### Computed density of states near the Fermi level and defect formation energy, boron interstitials in crystals that contain tungsten

We calculate the density of states near the Fermi level and defect formation energy of 10 boron interstitials in crystals that contain tungsten with PBE, using VASP, and collect the results in the table below.

```
crystal    crystal structure                            defect  DOS within 0.4 eV of the Fermi level (states/eV per atom)  defect formation energy (eV)
NbWMoSi6                Fmm2  B interstitial, cell of 28 atoms                                                      0.187                           1.0
W3MoN4                  P3m1  B interstitial, cell of 33 atoms                                                      0.580                           0.6
W2C                    P-31m  B interstitial, cell of 28 atoms                                                      0.516                           1.0
Co3W              Cu3Au type  B interstitial, cell of 33 atoms                                                      0.784                           0.0
TaW2MoSi8               P2/m  B interstitial, cell of 25 atoms                                                      0.198                           1.5
VWN2                P6_3/mmc  B interstitial, cell of 33 atoms                                                      0.320                           3.8
HfWN2                  P-6m2  B interstitial, cell of 33 atoms                                                      0.410                           1.1
WMoSi4                  Pmmn  B interstitial, cell of 25 atoms                                                      0.237                           3.0
WMoN2                   P3m1  B interstitial, cell of 33 atoms                                                      0.400                           4.3
WN                  wurtzite  B interstitial, cell of 37 atoms                                                      0.568                           0.3
```

Crystals with a higher defect formation energy mostly have a lower density of states near the Fermi level. One departure is seen for the B interstitial in WMoN2, whose defect formation energy of 4.3 eV is higher than the 1.0 eV of the B interstitial in NbWMoSi6, while its density of states near the Fermi level of 0.400 states/eV per atom is higher than the 0.187 states/eV per atom of the B interstitial in NbWMoSi6. We see the same break for the B interstitial in VWN2 compared with the B interstitial in TaW2MoSi8. The defect formation energy of the B interstitial in VWN2 is higher, at 3.8 eV against 1.5 eV for the B interstitial in TaW2MoSi8, while its density of states near the Fermi level is higher, at 0.320 states/eV per atom against 0.198 states/eV per atom. Of all crystals in the table, the B interstitial in WMoN2 has the highest defect formation energy (4.3 eV) and the B interstitial in Co3W the lowest (0.0 eV).